Here are mean nearest-neighbour distance, minimum direct gap, formation energy and effective electron mass for 13 crystals of four elements. All values come from rev-vdW-DF2 calculations run in VASP.

\begin{tabular}{lrrrrr}
\hline
crystal & structure & mean nearest-neighbour distance (Å) & minimum direct gap (eV) & formation energy (eV/atom) & electron mass (mₑ) \\
\hline
In6TeSe2S3 & Cm & 2.6091 & 0.32 & -0.495 & 0.1 \\
GeBiSbTe4 & P2/m & 3.0155 & 0.37 & -0.152 & 0.1 \\
Ge2BiAsTe5 & P3m1 & 2.9707 & 0.41 & -0.100 & 0.1 \\
PtSnSe2S2 & P2/m & 2.4956 & 0.52 & -0.430 & 0.3 \\
Mg2SiSnSb4 & I-4 & 2.6931 & 0.56 & -0.074 & 0.1 \\
Zn4SnTeSe4 & R3m & 2.5196 & 0.74 & -0.387 & 0.1 \\
PtSn2Se2S4 & P-3m1 & 2.5680 & 1.08 & -0.419 & 0.3 \\
SnPbNF & Amm2 & 2.3107 & 1.11 & -0.575 & 0.3 \\
BaGeI2F2 & R-3m & 2.8924 & 1.61 & -1.734 & 0.5 \\
Sc3AlB2N6 & Cm & 1.7121 & 1.73 & -1.191 & 1.8 \\
NaInBrCl & Amm2 & 2.8636 & 1.91 & -1.328 & 0.4 \\
NbInPb2O6 & Pmm2 & 2.0436 & 2.48 & -1.968 & 0.5 \\
KScH2F2 & R3m & 2.1475 & 3.41 & -1.986 & 6.9 \\
\hline
\end{tabular}

The formation energy runs from -1.986 eV/atom for KScH2F2 up to -0.074 eV/atom for Mg2SiSnSb4. On the whole, crystals with a higher formation energy have a smaller effective electron mass, though not every pair follows this. Not every pair follows it. For PtSn2Se2S4 the formation energy is -0.419 eV/atom and for In6TeSe2S3 it is -0.495 eV/atom, but the effective electron mass of PtSn2Se2S4 (0.3 mₑ) is larger than that of In6TeSe2S3 (0.1 mₑ). With formation energy values of -1.968 eV/atom and -1.986 eV/atom, NbInPb2O6 and KScH2F2 are almost level, yet their effective electron masses differ clearly (0.5 mₑ against 6.9 mₑ).